Results for crystals that contain lithium: band gap, density and mean nearest-neighbour distance

We ran r2SCAN+D4 calculations in VASP for 8 crystals that contain lithium, and the table shows the resulting band gap, density and mean nearest-neighbour distance.

| crystal | band gap (eV) | density (g/cm³) | mean nearest-neighbour distance (Å) |
|---|---|---|---|
| LiAg3 (Cu3Au type) | 0.000 | 8.42 | 2.85 |
| LiAg (R-3m) | 0.000 | 5.98 | 2.78 |
| Li2CuSb (F-43m) | 0.824 | 5.37 | 2.71 |
| LiAg (P4/mmm) | 0.000 | 6.24 | 2.71 |
| Li3Au (Fm-3m) | 0.000 | 6.04 | 2.69 |
| Li6BrClO2 (P4/mmm) | 5.302 | 2.68 | 2.09 |
| LiBiO3 (R-3) | 1.690 | 7.18 | 2.09 |
| LiH (rock salt) | 3.652 | 0.83 | 2.00 |

On the whole, band gap and mean nearest-neighbour distance move in opposite directions here: a larger band gap usually comes with a smaller mean nearest-neighbour distance. The trend does not hold for Li2CuSb and Li3Au. Li2CuSb has a larger band gap than Li3Au (0.824 eV and 0.000 eV). Its mean nearest-neighbour distance of 2.71 Å is still larger than the 2.69 Å of Li3Au. The largest mean nearest-neighbour distance in this set belongs to LiAg3 (2.85 Å). The smallest belongs to LiH (2.00 Å).